### Calculated mean nearest-neighbour distance, net spin moment per atom and density of crystals that contain iron

Set: 11 crystals that contain iron. Quantities: mean nearest-neighbour distance, net spin moment per atom and density. Source: rSCAN calculations in VASP 6.6.1.

```
crystal    structure  mean nearest-neighbour distance (Å)  net moment per atom (μB)  density (g/cm³)
CrFePdPt        Pmm2                                 2.68                     0.000             12.0
FeSn          P6/mmm                                 2.67                     1.181              8.0
Fe3Sn          Fm-3m                                 2.61                     1.891              8.7
FeW        CsCl type                                 2.60                     0.971             14.8
FeNi          P4/mmm                                 2.50                     1.730              8.6
FeCo            Pmm2                                 2.44                     2.308              8.5
FeCoSiGe        P2_1                                 2.31                     0.282              7.8
Fe2Co21B6      Fm-3m                                 2.10                     1.209              8.4
BiFeO3           R3c                                 2.01                     1.000              8.3
FeSbO3          P4mm                                 1.95                     1.001              5.8
Li2AlFeO4     Pmn2_1                                 1.83                     0.625              3.2
```

Plotted against the net spin moment per atom, the density shows no clear pattern. The net spin moment per atom is largest for FeCo and smallest for CrFePdPt. The two values are 2.308 μB and 0.000 μB.